Table of change in volume per atom and distance to the site's neighbours for point defects in crystals that contain indium

The table covers 12 point defects in crystals that contain indium. Its columns give the change in volume per atom and distance to the site's neighbours. Every value comes from a calculation with PBE+D3 in CP2K.

| crystal | crystal structure | defect | change in volume (%) | mean distance to neighbours (Å) |
|---|---|---|---|---|
| Cs2InAgCl6 | Fm-3m | 16.7% Se | 3.001 | 2.6290 |
| InTe | R3m | As-doped, cell of 28 atoms | -2.215 | 2.6503 |
| In8P3N5 | P3m1 | 11.1% S | 0.086 | 2.5749 |
| GaInSbAs | Pmm2 | 25% Cd, −1.5% biaxial strain in the (001) plane | 0.688 | 2.7032 |
| La3In8Pb | Pmmm | 6.25% Cd | -0.303 | 3.3549 |
| AlGaIn2Sb4 | Cm | Ge-doped, cell of 32 atoms | 0.683 | 2.7562 |
| InAs | zinc blende | 25% Ge | 0.455 | 2.6457 |
| In2AsP | C222 | Si-doped, +1% biaxial strain in the (110) plane, cell of 32 atoms | -0.474 | 2.5833 |
| GaIn2As3 | P3m1 | 5.56% Te | 2.079 | 2.8972 |
| KNa3Al2In2 | P-4m2 | Tl-doped, cell of 32 atoms | 0.578 | 3.2183 |
| GaInCu2Se4 | I-4 | Mg-doped, cell of 32 atoms | 2.505 | 2.5851 |
| Ga3InN4 | Pmn2_1 | 16.7% Sn | 5.859 | 2.1412 |

Sorting by the change in volume per atom does not sort the distance to the site's neighbours in any clear way.